## On the effective electron mass, band gap and effective hole mass of crystals that contain arsenic

The table below lists the effective electron mass, band gap and effective hole mass of 17 crystals that contain arsenic, as they were calculated with PBEsol in FLEUR. The mean atomic mass was not a result of the calculations. It followed directly from the formula.

```
crystal                electron mass (mₑ)  mean atomic mass (u)  band gap (eV)  hole mass (mₑ)
OsAsP (P2/m)                         0.80                 98.71            0.6            0.30
LiAsO3 (R-3)                         0.52                 25.97            3.7            3.00
BAs (wurtzite)                       0.31                 42.87            1.0            0.30
Al2AsP (R3m)                         0.31                 39.96            1.3            0.28
Al6SbAs3P2 (P31m)                    0.31                 47.53            1.6            0.32
Al4AsP3 (Amm2)                       0.30                 34.47            1.2            0.30
B2SbAs (R3m)                         0.30                 54.58            0.6            0.22
NbFeAs (half-Heusler)                0.29                 74.56            0.5            0.89
Al4SbAs2P (Pmm2)                     0.27                 51.31            0.6            0.35
CaZn2As2 (P-3m1)                     0.19                 64.14            0.4            0.14
Al4SbAs3 (P-43m)                     0.14                 56.81            0.6            0.20
Al2SbAs (P-4m2)                      0.13                 62.66            0.6            0.18
Zn2AsI (R3m)                         0.08                 83.15            0.3            0.12
AlGaSbAs (R3m)                       0.08                 73.35            0.4            0.11
CsNa2As (Heusler)                    0.08                 63.45            0.6            0.19
Ga2In2AsP3 (Pm)                      0.06                 67.12            0.6            0.14
AlGa2InAs4 (P-4m2)                   0.03                 72.62            0.4            0.07
```

The largest effective electron mass in the table was that of OsAsP, 0.80 mₑ, and the smallest was that of AlGa2InAs4, 0.03 mₑ. The effective hole mass and the effective electron mass went largely together: a larger effective hole mass usually came with a larger effective electron mass. One exception was Al4SbAs2P: its effective hole mass was larger than that of Al2AsP (0.35 mₑ against 0.28 mₑ), yet its effective electron mass, 0.27 mₑ, was smaller than the 0.31 mₑ of Al2AsP. The mean effective electron mass was 0.06 mₑ for the 3 crystals that contain gallium and 0.29 mₑ for the others.

The band gaps from PBEsol were expected to lie below measured ones, as is usual for this method. Calculations of this kind did not show whether all of these crystals could be made, and some of them existed only on paper.